**Calculated density of states near the Fermi level, maximum atomic spin moment, degree of spin polarisation near the Fermi level and volume per atom of crystals of space group Pmmm**

For a first look at crystals of space group Pmmm, the table shows the density of states near the Fermi level, maximum atomic spin moment, degree of spin polarisation near the Fermi level and volume per atom of 14 of them, as calculated with PBEsol in VASP 6.6.1.

| crystal | DOS within 0.2 eV of the Fermi level (states/eV per atom) | max. spin moment of an atom (μB) | degree of spin polarisation (%) | volume per atom (Å³) |
|---|---|---|---|---|
| Al3Co4Ge | 0.5 | 0.4 | 46.53 | 11.4 |
| MnFe2Pd3 | 0.6 | 3.7 | 54.47 | 13.5 |
| Co3Pd3Si2 | 0.9 | 1.3 | 66.76 | 12.2 |
| Fe3Co3Ni2 | 1.0 | 2.6 | 47.16 | 10.7 |
| Mn2Ni3Pt3 | 1.0 | 3.3 | 16.91 | 12.7 |
| CoAg3 | 1.0 | 1.7 | 71.24 | 15.2 |
| MnCoNi5Cu | 1.1 | 2.9 | 17.18 | 10.7 |
| FeNi5 | 1.2 | 2.6 | 70.50 | 10.5 |
| MnCoNi5Au | 1.2 | 3.0 | 27.69 | 11.5 |
| Fe7Ni | 1.2 | 2.5 | 11.55 | 11.0 |
| FeCoPdRu | 1.3 | 2.4 | 11.87 | 12.4 |
| MnNi5CuPt | 1.3 | 3.2 | 29.95 | 11.4 |
| Co2Ni3Pt3 | 1.4 | 1.8 | 64.16 | 12.3 |
| ScZrVMn | 1.4 | 1.8 | 34.75 | 16.9 |

If you compare the volume per atom with the maximum atomic spin moment, no clear pattern shows up in this table. On average, the volume per atom is 11.3 Å³ for the 8 crystals that contain nickel and 13.6 Å³ for the remaining ones.